Crystals that contain oxygen and their computed maximum atomic spin moments

Using VASP with HSEsol, the maximum atomic spin moments were calculated for 6 crystals that contain oxygen, and the table below presents them side by side. Before these calculations, the crystal structures had been relaxed with a different method, namely rev-vdW-DF2. Mean atomic mass is included for comparison, but it comes from the formula and not from the calculations.

| crystal | structure | max. spin moment of an atom (μB) | mean atomic mass (u) |
|---|---|---|---|
| FeSbO3 | P4mm | 4.07 | 45.1 |
| Cr4Te3Cl4O | Pmm2 | 3.60 | 62.4 |
| MnSbO3 | P4mm | 3.59 | 44.9 |
| Cr4Se3Cl4O | Pmm2 | 3.20 | 50.2 |
| Cr4S3Cl4O | Pmm2 | 3.11 | 38.5 |
| NiPO3 | C2/m | 1.71 | 27.5 |

- FeSbO3 stands out with a maximum atomic spin moment of 4.07 μB, the largest in the table, while the maximum atomic spin moment of NiPO3, at 1.71 μB, is the smallest.
- The table suggests that the mean atomic mass follows the maximum atomic spin moment in the same direction, so that a larger maximum atomic spin moment generally goes along with a higher mean atomic mass.
- FeSbO3 and Cr4Te3Cl4O run against this tendency. FeSbO3 has the larger maximum atomic spin moment (4.07 μB against 3.60 μB), while its mean atomic mass of 45.1 u is lower than the 62.4 u of Cr4Te3Cl4O.